**Computed maximum atomic spin moment and maximum gap near the Fermi level of point defects in crystals that contain oxygen**

Values of maximum atomic spin moment and maximum gap near the Fermi level were calculated for 11 point defects in crystals that contain oxygen using PBEsol in GPAW 26.7.0 and are tabulated here. The calculations use geometries relaxed earlier with PBE.

```
crystal	crystal structure	defect	max. spin moment of an atom (μB)	max. gap near the Fermi level (eV)
Al2O3	R-3	Ce-doped, cell of 40 atoms	0.90	4.821
Si2GeO6	C2	In-doped, cell of 36 atoms	0.09	4.043
SiGeO4	P2_1	Ga-doped, cell of 24 atoms	0.12	3.719
AlGaO3	R32	Ga vacancy, cell of 39 atoms	0.29	3.408
HfO2	P2_1/c	25% Nb	0.66	2.898
Zr3GeO8	I-42m	16.7% V	0.92	2.027
Si3SnO8	P2/m	12.5% N	0.30	1.790
CaPtB2O6	R-3	12.5% Si	0.58	1.625
Ga3InO6	R3	In vacancy, cell of 39 atoms	0.31	1.603
AlGa3O6	R3	Pb-doped, cell of 40 atoms	0.21	1.461
Al2GaInO6	R3	16.7% N	0.27	1.409
```

Zr3GeO8 with 16.7% V shows the largest maximum atomic spin moment in the table (0.92 μB). The smallest maximum atomic spin moment belongs to In-doped Si2GeO6 (0.09 μB). The maximum atomic spin moment and the maximum gap near the Fermi level show no clear relation in this table. The 3 crystals that contain silicon have a mean maximum atomic spin moment of 0.17 μB, against 0.52 μB for the others.